Properties of crystals that contain oxygen: band gap, volume per atom and density

For 8 crystals that contain oxygen, the band gap, volume per atom and density were computed with PBEsol+D3(BJ) using Quantum ESPRESSO, and the results are given in the table.

```json
[
  {"crystal": "InCuO2", "structure": "R-3m", "band gap (eV)": 0.5, "volume per atom (Å³)": 13.26, "density (g/cm³)": 6.6},
  {"crystal": "CaCuO2", "structure": "P4/mmm", "band gap (eV)": 0.0, "volume per atom (Å³)": 11.13, "density (g/cm³)": 5.1},
  {"crystal": "HgO", "structure": "P3_221", "band gap (eV)": 1.3, "volume per atom (Å³)": 15.66, "density (g/cm³)": 11.5},
  {"crystal": "CuO", "structure": "P3_221", "band gap (eV)": 0.0, "volume per atom (Å³)": 8.98, "density (g/cm³)": 7.4},
  {"crystal": "Na3ClO", "structure": "Pm-3m", "band gap (eV)": 2.2, "volume per atom (Å³)": 17.16, "density (g/cm³)": 2.3},
  {"crystal": "SrGeO3", "structure": "cubic perovskite", "band gap (eV)": 0.5, "volume per atom (Å³)": 10.81, "density (g/cm³)": 6.4},
  {"crystal": "Al4CN2O", "structure": "I-42m", "band gap (eV)": 1.8, "volume per atom (Å³)": 10.64, "density (g/cm³)": 3.2},
  {"crystal": "LaAlO3", "structure": "R-3c", "band gap (eV)": 3.9, "volume per atom (Å³)": 10.60, "density (g/cm³)": 6.7}
]
```

No clear relation between the density and the band gap is apparent in this table. A similar density, 6.6 g/cm³ for InCuO2 and 6.7 g/cm³ for LaAlO3, does not imply a similar band gap here, since the values are 0.5 eV and 3.9 eV. Averaged over the 3 crystals that contain copper, the band gap is 0.2 eV. The remaining crystals give a mean of 1.9 eV.